## Results for crystals of space group Fm-3m: density, Poisson's ratio, band gap and Young's modulus

This table collects calculated values of density, Poisson's ratio, band gap and Young's modulus for 8 crystals of space group Fm-3m. The calculations used r2SCAN+rVV10 as implemented in the unnamed code. A calculation of this kind does not prove that a crystal can be made. Some of the crystals here exist only on paper.

\begin{tabular}{lrrrr}
\hline
crystal & density (g/cm³) & Poisson's ratio & band gap (eV) & Young's modulus (GPa) \\
\hline
ZrNiF6 & 3.454 & 0.3192 & 3.40 & 104.8 \\
ZrZnF6 & 3.466 & 0.3374 & 6.76 & 90.4 \\
Ba2NbAlO6 & 6.478 & 0.2484 & 3.48 & 271.9 \\
Sr2HfGeO6 & 7.098 & 0.2483 & 5.38 & 290.9 \\
Ba2TiPbO6 & 7.426 & 0.2520 & 2.05 & 231.9 \\
Sr2HfPbO6 & 7.596 & 0.2761 & 3.34 & 211.5 \\
Ba2TaAlO6 & 7.647 & 0.2502 & 4.14 & 274.8 \\
TaAlPb2O6 & 9.964 & 0.2751 & 3.17 & 265.6 \\
\hline
\end{tabular}

Of all crystals in the table, ZrZnF6 has the highest Poisson's ratio, at 0.3374. The lowest Poisson's ratio belongs to Sr2HfGeO6, at 0.2483. Where the Young's modulus is higher, the Poisson's ratio is usually lower. The tendency does not hold for Ba2TaAlO6 and Ba2NbAlO6. Although the Young's modulus is higher for Ba2TaAlO6, at 274.8 GPa compared with 271.9 GPa, its Poisson's ratio of 0.2502 is higher than the 0.2484 of Ba2NbAlO6. A mean Poisson's ratio of 0.2502 holds for the 3 crystals that contain barium. The rest have a mean of 0.2912.